**Sheets that contain selenium: minimum direct gap, electron affinity and layer spacing**

The minimum direct gap, electron affinity and layer spacing shown here were obtained from LDA calculations in VASP for 8 sheets that contain selenium.

```
crystal	form	minimum direct gap (eV)	electron affinity (eV)	layer spacing (Å)
GaSe	turned 180°, Se over Se	1.838	4.0	8.5456
WSe2	3 layers	1.652	4.1	6.4135
MoSe2	2 layers	1.578	4.2	6.3704
InSe	3 layers	0.879	4.9	8.2503
PtSnSe4	2 layers	0.784	4.9	5.2539
Sb2TeSe2	turned 180°, Se over Se	0.697	4.9	10.5754
HfSe2	3 layers	1.227	5.4	5.9935
SnSe2	2 layers	0.855	5.5	5.8272
```

Of all the crystals in the table, SnSe2 had the largest electron affinity (5.5 eV), and GaSe had the smallest electron affinity (4.0 eV). Crystals with a larger minimum direct gap tended to have a smaller electron affinity. The trend was broken by HfSe2 and PtSnSe4: although the minimum direct gap of HfSe2 (1.227 eV) was larger than that of PtSnSe4 (0.784 eV), its electron affinity (5.4 eV) was larger than that of PtSnSe4 (4.9 eV). Another exception was SnSe2 compared with Sb2TeSe2. With 0.855 eV, SnSe2 had the larger minimum direct gap (against 0.697 eV for Sb2TeSe2), yet we obtained a larger electron affinity for SnSe2, 5.5 eV against 4.9 eV.